Here are 10 films with (001) faces that contain cobalt with their mean nearest-neighbour distance and surface energy. Every value comes from a PET-OMat-S calculation in UPET 0.3.1.

| crystal | crystal structure | film | mean nearest-neighbour distance (Å) | surface energy (J/m²) |
|---|---|---|---|---|
| CoB(001) | Pnma | 7.8 Å | 1.9106 | 2.9 |
| FeCo2Se4(001) | C2/m | 10.7 Å | 2.2738 | 0.8 |
| Co3Ni2Si10(001) | C2/m | 8.0 Å | 2.3067 | 1.6 |
| CoSbS(001) | P2_13 | 11.5 Å | 2.3245 | 0.8 |
| CoSe2(001) | Pa-3 | 8.8 Å | 2.3626 | 0.3 |
| CrCo2(001) | I4/mmm | 10.3 Å | 2.4262 | 2.7 |
| Al5Co2(001) | C2/m | 11.9 Å | 2.4322 | 1.1 |
| Co2Cu(001) | P2/m | 18.2 Å | 2.4449 | 1.7 |
| Fe3Co2(001) | I4/mmm | 21.1 Å | 2.4474 | 2.7 |
| Li2MnCoAs2(001) | P-4m2 | 6.2 Å | 2.5031 | 0.3 |

Li2MnCoAs2(001) has the largest mean nearest-neighbour distance in the table, 2.5031 Å, while CoB(001) has the smallest, 1.9106 Å. Knowing the mean nearest-neighbour distance here tells you little about the surface energy. Al5Co2(001) and Fe3Co2(001) have nearly the same mean nearest-neighbour distance, 2.4322 Å and 2.4474 Å, but clearly different surface energies, 1.1 J/m² and 2.7 J/m².